Table of ionisation energy and maximum atomic spin moment for single layers

The table covers 12 single layers. Its columns give the ionisation energy and maximum atomic spin moment. Every value comes from a calculation with r2SCAN in VASP.

| crystal | ionisation energy (eV) | max. spin moment of an atom (μB) |
|---|---|---|
| MnCl2 | 6.882 | 4.54 |
| ZnCoBr4 | 6.832 | 2.59 |
| MnBr2 | 6.558 | 4.53 |
| MnF2 | 6.139 | 4.62 |
| MnI2 | 5.985 | 4.49 |
| VS2 | 5.760 | 1.19 |
| VBrO | 5.549 | 1.88 |
| TiBr3 | 5.547 | 0.90 |
| Mg2Fe2I5BrCl2 | 5.503 | 3.53 |
| MnBi2Te4 | 5.103 | 4.40 |
| NiH2O2 | 2.853 | 1.69 |
| MgMnH4O4 | 2.022 | 4.55 |

Knowing the maximum atomic spin moment of a crystal in this table says little about its ionisation energy. Of the crystals listed, 6 contain manganese. Their maximum atomic spin moment averages 4.52 μB, against 1.96 μB for the others. The maximum atomic spin moment ranges from 0.90 μB for TiBr3 to 4.62 μB for MnF2.